**Results: maximum atomic spin moment, density and volume per atom of crystals of four elements**

For 9 crystals of four elements, we calculated the maximum atomic spin moment, density and volume per atom with LDA in VASP 6.6.1, and the results are collected below.

```
crystal             max. spin moment of an atom (μB)  density (g/cm³)  volume per atom (Å³)
MnAgPtPb (F-43m)                                 3.7           13.682                  17.1
TiAl2BiO6 (P4/mmm)                               0.9            6.968                   9.7
CeRuPO (P4/nmm)                                  0.4            7.856                  15.2
SrMn2BiSb (P3m1)                                 3.4            6.957                  25.2
CaVPbO4 (I4mm)                                   0.7            7.049                  12.2
ReWSe3S (P3m1)                                   0.0            9.445                  18.7
Zn4CdCoO6 (R3)                                   2.5            6.109                  12.0
HfTaV2S8 (P2/m)                                  0.7            5.673                  17.5
La2TiMnO6 (Fm-3m)                                1.2            7.174                  11.0
```

The table shows no clear relationship between the density and the maximum atomic spin moment. The density of SrMn2BiSb and of CaVPbO4 is nearly identical, at 6.957 g/cm³ and 7.049 g/cm³, yet the maximum atomic spin moment is 3.4 μB for SrMn2BiSb and 0.7 μB for CaVPbO4. The 3 crystals that contain manganese have a mean density of 9.271 g/cm³, compared with 7.183 g/cm³ for the rest.